**Band gaps of crystals that contain indium**

Listed here are 8 crystals that contain indium with their band gaps, calculated with WC in FLEUR MaX-R8.1. We took the structures from earlier relaxations with LDA. Unlike the other columns, the mean atomic mass comes from the formula, not from the calculations.

| crystal | mean atomic mass (u) | band gap (eV) |
|---|---|---|
| ScAlInN3 (C2/m) | 38 | 2.181 |
| NaInF4 (R-3m) | 36 | 4.452 |
| InCuO2 (P6_3/mmc) | 53 | 0.524 |
| InSb (zinc blende) | 118 | 0.000 |
| In3AsP2 (P3m1) | 80 | 0.231 |
| In2TeS (P2_1/m) | 97 | 0.258 |
| InAu3 (Pmmn) | 176 | 0.000 |
| Sc4InN5 (R-3m) | 36 | 0.380 |

Crystals with a larger band gap mostly have a lower mean atomic mass. The tendency does not hold for ScAlInN3 and Sc4InN5. Although the band gap of ScAlInN3 is larger (2.181 eV against 0.380 eV), its mean atomic mass is higher (38 u against 36 u). The band gaps here come from WC, which usually gives values smaller than measured ones.